For 10 crystals that contain magnesium, the table gives the elastic constant C44, elastic constant C33, density and elastic constant C13. These are calculated values, obtained with PET-OMat-S in UPET.

| crystal | C44 (GPa) | C33 (GPa) | density (g/cm³) | C13 (GPa) |
|---|---|---|---|---|
| MgRhGe3 (I4mm) | 14.2 | 162.19 | 6.1 | 62.90 |
| MgHf2IN3 (P4/mmm) | 30.9 | 141.86 | 8.6 | 41.62 |
| Mg4As2Se (P4/mmm) | 29.1 | 123.59 | 3.3 | 19.13 |
| Mg3Pt3As4 (P-43m) | 12.1 | 112.54 | 7.3 | 64.42 |
| MgHgS2 (P6_3mc) | 16.0 | 86.19 | 4.8 | 34.98 |
| Mg4Cd4Se3S5 (R3m) | 14.6 | 81.16 | 3.8 | 33.94 |
| Mg4Se3S (P3m1) | 14.8 | 69.17 | 2.9 | 33.76 |
| MgZnHgTe3 (P3m1) | 12.9 | 63.19 | 5.5 | 22.96 |
| Mg5In3 (P3m1) | 0.3 | 61.94 | 4.0 | 25.63 |
| MgCu2SnTe4 (I-4) | 23.2 | 55.08 | 5.3 | 35.00 |

In this table, MgHf2IN3 has the highest density, at 8.6 g/cm³, and Mg4Se3S the lowest, at 2.9 g/cm³. On the whole, a higher density goes with a higher elastic constant C13, but not in every case.

One exception is MgZnHgTe3, with a density of 5.5 g/cm³ and an elastic constant C13 of 22.96 GPa, compared with Mg4Cd4Se3S5, with a density of 3.8 g/cm³ and an elastic constant C13 of 33.94 GPa. Its density is higher, but its elastic constant C13 is lower. Crystals that contain selenium, 3 in this table, average 3.3 g/cm³ in density, while the others average 5.9 g/cm³.